Calculated volume per atom and density for elemental crystals

Here you will find calculated values of the volume per atom and density for 6 elemental crystals. The calculations were done with PBEsol+D3(BJ) in VASP 6.6.1.

```
crystal	volume per atom (Å³)	density (g/cm³)
Na (hcp)	33.15	1.15
Sn (diamond)	33.87	5.82
As (P2_1)	20.05	6.21
Tl (hcp)	27.03	12.56
Os (hcp)	13.67	23.11
Ir (hcp)	13.71	23.28
```

Of all crystals in the table, Sn has the largest volume per atom (33.87 Å³) and Os the smallest (13.67 Å³). There is a tendency, with some exceptions, for the volume per atom to be smaller in crystals where the density is higher. Not every pair follows the trend. Sn, whose density is higher than that of Na (5.82 g/cm³ versus 1.15 g/cm³), has a volume per atom of 33.87 Å³, which is larger than the 33.15 Å³ found for Na. In Sn the atoms average 118.7 u, while in Na they average 23.0 u. This difference in mass is why Sn is the denser of the two, despite its larger volume per atom.